We consider 7 crystals that contain indium. Their band gap and effective electron mass were computed in the unnamed code at the r2SCAN level and are listed below. Before these calculations, all structures were relaxed with PBE.

```
crystal           band gap (eV)  electron mass (mₑ)
MgAlInS4 (Imma)             2.1                0.36
In2SiGeO7 (Cm)              2.9                0.31
Ga3InO6 (Cm)                2.3                0.23
YInN2 (I4/mmm)              1.0                0.17
Al3Ga2InAs6 (P1)            1.2                0.10
Al3In2As5 (C2)              1.3                0.09
YInN2 (Imm2)                0.4                0.08
```

At the top of the range lies MgAlInS4, with an effective electron mass of 0.36 mₑ. At the bottom lies YInN2 (Imm2), with 0.08 mₑ. The band gap and the effective electron mass tend to rise together. Where the band gap is larger, the effective electron mass is mostly larger too. Compare Al3In2As5 and YInN2 (I4/mmm). The band gap of Al3In2As5 is larger, at 1.3 eV against 1.0 eV. Yet its effective electron mass is smaller: 0.09 mₑ against 0.17 mₑ.